Crystals that contain molybdenum: mean nearest-neighbour distance, density and formation energy

Below are the mean nearest-neighbour distance, density and formation energy of 17 crystals that contain molybdenum. They were calculated with Quantum ESPRESSO 7.5, using rVV10.

```
crystal    structure  mean nearest-neighbour distance (Å)  density (g/cm³)  formation energy (eV/atom)
TaWMoS6         P3m1                                2.458              6.4                       −1.00
WMoS4          P-6m2                                2.438              6.1                       −0.94
Mo2TeSeS2       P3m1                                2.529              6.1                       −0.64
WMoSe4         P-6m2                                2.570              7.8                       −0.53
MoSnS4         P-6m2                                2.540              4.6                       −0.50
Mo2Te3S         P3m1                                2.671              6.9                       −0.30
WMoN2           P3m1                                2.005             10.5                       −0.17
W2MoN3          P3m1                                2.009             11.5                       −0.16
MoTe2            R3m                                2.775              7.2                       −0.14
MoTe2          P-6m2                                2.774              7.1                       −0.13
MoPBr          P-6m2                                2.576              5.8                       −0.07
PtMo3Te8        Pmm2                                2.779              7.7                       −0.06
MoAsBr         P-6m2                                2.662              6.6                       −0.04
W7Mo           Im-3m                                2.767             17.6                       −0.01
MoTe2      CdI2 type                                2.789              7.3                        0.02
MoBrN          P-6m2                                2.386              6.7                        0.10
MoSi2C3         P3m1                                1.932              4.5                        0.11
```

At 0.11 eV/atom, MoSi2C3 showed the highest formation energy of the table. TaWMoS6 showed the lowest formation energy, at −1.00 eV/atom. Comparing formation energy with mean nearest-neighbour distance for these crystals gave no clear tendency in either direction.